The table below lists the band gap and effective electron mass of 9 crystals that contain sulfur, calculated with PBE in VASP. Mean atomic masses were not computed in this study but derived from the formulas. The band gaps here were calculated with PBE, which usually gives values smaller than measured ones.

| crystal | band gap (eV) | electron mass (mₑ) | mean atomic mass (u) |
|---|---|---|---|
| TlReS4 (I4_1/amd) | 0.81 | 0.75 | 86 |
| Sn4TeSeS6 (R3m) | 0.32 | 0.41 | 73 |
| YPS4 (I-4) | 1.81 | 2.28 | 41 |
| AlGa3S6 (Cm) | 1.13 | 0.18 | 43 |
| Ba2YCu5S6 (C2/m) | 0.91 | 0.57 | 62 |
| MgSO4 (Cmcm) | 5.51 | 0.50 | 20 |
| VCu3Se3S (R3m) | 0.81 | 1.62 | 64 |
| Zn7Te2Se2S3 (Imm2) | 0.87 | 0.11 | 69 |
| SrAlInS4 (Ama2) | 2.74 | 0.37 | 51 |

The effective electron mass ranges from 0.11 mₑ for Zn7Te2Se2S3 to 2.28 mₑ for YPS4. Set against the band gap, the effective electron mass of these crystals shows no evident trend.